The effective hole mass, volume per atom and band gap of crystals of space group P2_1/m that contain oxygen

This table collects the effective hole mass, volume per atom and band gap of 11 crystals of space group P2_1/m that contain oxygen. Each value was calculated in VASP with PBEsol.

| crystal | hole mass (mₑ) | volume per atom (Å³) | band gap (eV) |
|---|---|---|---|
| TaVO5 | 2.50 | 12.829 | 1.539 |
| LaHO2 | 2.91 | 13.034 | 3.841 |
| MgGe3O4 | 1.14 | 13.041 | 1.135 |
| MgGeO2 | 1.05 | 13.407 | 2.087 |
| BaTiAl2O6 | 1.44 | 13.412 | 1.647 |
| BaHfAl2O6 | 1.40 | 13.686 | 2.247 |
| LaAlO3 | 1.24 | 13.870 | 4.339 |
| TiSnO3 | 1.20 | 14.142 | 1.977 |
| MgSn3O4 | 6.22 | 15.304 | 0.418 |
| CdSnO2 | 0.85 | 16.905 | 0.446 |
| RbSO2F | 3.89 | 19.097 | 4.102 |

Here the effective hole mass varies without clear regard to the volume per atom. The volume per atom ranges from 12.829 Å³ for TaVO5 to 19.097 Å³ for RbSO2F.